## Results for selenium interstitials in crystals that contain selenium: maximum shift of a host atom, gap between filled and empty levels and defect formation energy

This report covers 7 selenium interstitials in crystals that contain selenium. For each of them I calculated the maximum shift of a host atom, gap between filled and empty levels and defect formation energy with PBE+D3(BJ) in VASP, and the table gives the values.

```
crystal     crystal structure                             defect  max. shift of a host atom (Å)  gap between filled and empty levels (eV)  defect formation energy (eV)
ZrSn3Se5S3                 Pm  Se interstitial, cell of 25 atoms                           1.09                                     0.458                          0.74
Al4Se3S                  P3m1  Se interstitial, cell of 33 atoms                           0.86                                     1.065                         -0.30
Sb4Te5Se                   Cm  Se interstitial, cell of 31 atoms                           0.97                                     0.106                          1.41
BiSbTe2Se                  Pm  Se interstitial, cell of 31 atoms                           0.81                                     0.000                          1.33
Sn2SeS3                  C2/m  Se interstitial, cell of 25 atoms                           2.06                                     0.000                          1.74
Se                     P3_121  Se interstitial, cell of 28 atoms                           1.14                                     0.384                          1.75
Hf2SeS3                  P3m1  Se interstitial, cell of 25 atoms                           1.20                                     0.586                          1.97
```

I see a general tendency for a higher defect formation energy to go with a larger maximum shift of a host atom. I note an exception in the Se interstitial in Sb4Te5Se compared with the Se interstitial in ZrSn3Se5S3: its defect formation energy is higher (1.41 eV versus 0.74 eV), while its maximum shift of a host atom is smaller (0.97 Å versus 1.09 Å). I find the largest maximum shift of a host atom for the Se interstitial in Sn2SeS3, at 2.06 Å, and the smallest maximum shift of a host atom for the Se interstitial in BiSbTe2Se, at 0.81 Å.